The table lists elastic constant C44, elastic constant C11 and mean nearest-neighbour distance for 13 crystals that contain platinum, all calculated with EAM in LAMMPS 22 Jul 2025. Not all of these crystals are known to exist outside calculations. Results of this kind do not show which ones can be made.

```
crystal	structure	C44 (GPa)	C11 (GPa)	mean nearest-neighbour distance (Å)
TiAlCuPt	F-43m	48.1	74.41	2.696
Fe3Pt	Cu3Au type	84.2	170.11	2.565
Fe2Co2Ni3Pt	P4mm	101.7	208.94	2.504
FeCo3Ni3Pt	P4mm	107.6	228.02	2.493
Ni2PdPt	I-4m2	80.0	233.50	2.614
CoNi2Cu2Pt	P3m1	51.2	254.01	2.513
Fe2Co2Ni2PdPt	R3m	45.3	260.37	2.519
Fe2Ni2Pt	R-3m	42.9	263.31	2.503
Ni3Pd2Pt3	P4mm	87.8	269.92	2.606
Fe3Ni4Pt	R-3m	49.3	289.63	2.515
FeCo4Pt3	I4/mmm	93.2	302.01	2.574
CuPtMo6	Pm-3	81.2	406.67	2.567
AlPtW6	Pm-3	102.5	510.42	2.628
```

In this table the elastic constant C11 and the mean nearest-neighbour distance show no clear relation. The elastic constant C11 is highest for AlPtW6 (510.42 GPa) and lowest for TiAlCuPt (74.41 GPa).